Young's modulus and Poisson's ratio calculated for crystals of space group Pnma that contain silicon

Calculations with MACE-MPA-0 in MACE give the Young's modulus and Poisson's ratio of the 8 crystals of space group Pnma that contain silicon listed in the table below.

| crystal | Young's modulus (GPa) | Poisson's ratio |
|---|---|---|
| PtSi | 177.9 | 0.3463 |
| TiTaSi | 241.8 | 0.2708 |
| HfNbSi | 234.4 | 0.2688 |
| Ga2SiO5 | 156.3 | 0.2923 |
| ZrTaSi | 247.1 | 0.2475 |
| PdSi | 159.3 | 0.3166 |
| ZnSiO3 | 324.3 | 0.2684 |
| HfTaSi | 255.3 | 0.2674 |

The Young's modulus spans a range from 156.3 GPa for Ga2SiO5 up to 324.3 GPa for ZnSiO3. Crystals with a higher Poisson's ratio tend to have a lower Young's modulus, though the rule is not without exceptions. Exceptions exist, and PtSi and Ga2SiO5 provide one. Although PtSi has the higher Poisson's ratio of the two, 0.3463 against 0.2923, its Young's modulus of 177.9 GPa is higher than that of Ga2SiO5, 156.3 GPa. Along the series TiTaSi 241.8 GPa, ZrTaSi 247.1 GPa, HfTaSi 255.3 GPa, in which a single element moves down its group, the Young's modulus goes up with every step. HfNbSi and ZnSiO3 have nearly the same Poisson's ratio, 0.2688 and 0.2684, but clearly different Young's modulus: 234.4 GPa for HfNbSi and 324.3 GPa for ZnSiO3.